Here we compare 14 point defects in crystals that contain indium by their outward shift of the neighbours and maximum shift of a host atom. All values come from calculations with r2SCAN in the unnamed code.

```
crystal       crystal structure                                                                   defect  mean outward shift of neighbours (Å)  max. shift of a host atom (Å)
In2SbAs                   P-4m2                       As-on-In antisite (next to 4 As), cell of 32 atoms                                 -0.03                           0.04
ScInN2                     R-3m                                      Sc-on-In antisite, cell of 28 atoms                                 -0.05                           0.05
AlIn5As6                     Cm                        Al-on-As antisite (site 1 of 6), cell of 24 atoms                                  0.03                           0.08
YIn3                 Cu3Au type                                       Y-on-In antisite, cell of 32 atoms                                  0.03                           0.14
KIn9Co2                  P6/mmm                               In vacancy (2-fold site), cell of 23 atoms                                  0.07                           0.16
Ga4In3Sb6As                  Cm                        As-on-Ga antisite (site 1 of 4), cell of 28 atoms                                  0.09                           0.17
Al3In3Sb5As                Pmm2                        Sb-on-In antisite (site 3 of 3), cell of 24 atoms                                  0.14                           0.18
Sc4AlInN6                  C2/m                               Sc vacancy (site 2 of 2), cell of 47 atoms                                  0.15                           0.20
Al3In                    I4/mmm                               Al vacancy (site 1 of 2), cell of 35 atoms                                 -0.02                           0.22
AlIn2N3                      Cm                                N vacancy (site 3 of 6), cell of 23 atoms                                  0.05                           0.26
AlIn2AsP2                  P3m1                      In vacancy (next to 1 As and 3 P), cell of 23 atoms                                 -0.23                           0.36
InBi2SbTe4S2                  –  Bi-on-S antisite (next to 3 Bi, 2 In and 1 Sb), sheet, cell of 20 atoms                                  0.13                           0.38
In4AsP3                   P-43m                                              P vacancy, cell of 31 atoms                                 -0.26                           0.40
Ga4In3As2P5                  Cm                                P vacancy (site 3 of 5), cell of 27 atoms                                 -0.18                           0.47
```

In this table, the outward shift of the neighbours and the maximum shift of a host atom show no clear relation. Crystals that contain phosphorus, 3 in this table, reach a mean outward shift of the neighbours of -0.22 Å, while the others average 0.05 Å.